# Scandium-doped crystals: density of states near the Fermi level and distance to the site's neighbours

For 14 scandium-doped crystals, density of states near the Fermi level and distance to the site's neighbours were calculated with r2SCAN using the unnamed plane-wave code. The results are given below.

| crystal | crystal structure | defect | DOS within 0.4 eV of the Fermi level (states/eV per atom) | mean distance to neighbours (Å) |
|---|---|---|---|---|
| ZrHf3C4 | Pmmm | Sc-doped, cell of 32 atoms | 0.139 | 2.3457 |
| YB4 | P4/mbm | Sc-doped, cell of 40 atoms | 0.114 | 2.7981 |
| ZrOs2 | P6_3/mmc | Sc-doped, cell of 36 atoms | 0.858 | 3.0834 |
| CaCuO2 | P4/mmm | Sc-doped, cell of 32 atoms | 0.162 | 2.3187 |
| AuSn | NiAs type | Sc-doped, cell of 32 atoms | 0.365 | 2.9329 |
| ThSi | Pnma | Sc-doped, cell of 32 atoms | 0.661 | 3.0190 |
| LaTe | rock salt | Sc-doped, cell of 32 atoms | 0.707 | 3.0834 |
| NbSiC2 | P3m1 | Sc-doped, cell of 32 atoms | 0.297 | 2.1431 |
| NiSi2 | fluorite | Sc-doped, cell of 24 atoms | 0.303 | 2.5981 |
| Zr5HfN6 | P-1 | Sc-doped, cell of 24 atoms | 0.301 | 2.2797 |
| ZrHfN2 | P-1 | Sc-doped, cell of 32 atoms | 0.291 | 2.2665 |
| Au | fcc | Sc-doped, cell of 27 atoms | 0.327 | 2.8959 |
| HfN | rock salt | Sc-doped, cell of 54 atoms | 0.264 | 2.2624 |
| TaRe | Cmmm | Sc-doped, cell of 32 atoms | 0.459 | 2.7821 |

Where the density of states near the Fermi level is higher, the distance to the site's neighbours is usually larger too. Sc-doped NbSiC2 and Sc-doped YB4 do not follow this tendency. Sc-doped NbSiC2 has the higher density of states near the Fermi level (0.297 states/eV per atom against 0.114 states/eV per atom), but its distance to the site's neighbours is smaller (2.1431 Å against 2.7981 Å). Likewise, Sc-doped ZrHfN2 has a higher density of states near the Fermi level than Sc-doped ZrHf3C4 (0.291 states/eV per atom against 0.139 states/eV per atom) and yet a distance to the site's neighbours that is smaller (2.2665 Å against 2.3457 Å).